A table of electron affinity and ionisation energy for films that contain aluminium

We begin with a table of 9 films that contain aluminium. It shows the electron affinity and ionisation energy of each crystal, calculated in VASP with HSE06. The geometry of each crystal was fixed in advance by a relaxation with PBE.

| crystal | crystal structure | film | electron affinity (eV) | ionisation energy (eV) |
|---|---|---|---|---|
| Al2PN(11-20) | R3m | 3.5 Å | 2.9 | 6.5 |
| AlB3N4(11-20) | P3m1 | 4.1 Å | 3.1 | 6.1 |
| Al4GaP5(100) | I-4m2 | 3.9 Å | 3.5 | 6.5 |
| Al5As4P(11-20) | R3m | 4.0 Å | 3.5 | 6.2 |
| AlIn2Sb3(100) | I-4m2 | 9.2 Å | 3.6 | 5.0 |
| Al2AsP(11-20) | P3m1 | 9.9 Å | 3.7 | 6.0 |
| AlBAs2(11-20) | R3m | 3.7 Å | 3.7 | 6.0 |
| AlSb(110) | zinc blende | 13.2 Å | 4.0 | 5.3 |
| AlGaSbAs(11-20) | P3m1 | 6.3 Å | 4.3 | 5.5 |

Of the crystals in the table, AlGaSbAs(11-20) has the largest electron affinity, 4.3 eV, and Al2PN(11-20) has the smallest, 2.9 eV. There is a general tendency for the ionisation energy to be lower where the electron affinity is larger. Not every crystal fits this picture. For AlGaSbAs(11-20) the electron affinity is 4.3 eV, which is larger than the 3.6 eV of AlIn2Sb3(100), but for AlIn2Sb3(100) the ionisation energy is 5.0 eV, and that of AlGaSbAs(11-20), 5.5 eV, is higher. If we separate the 3 crystals that contain antimony from the rest, we find an average electron affinity of 4.0 eV for this group and 3.4 eV for the remaining crystals.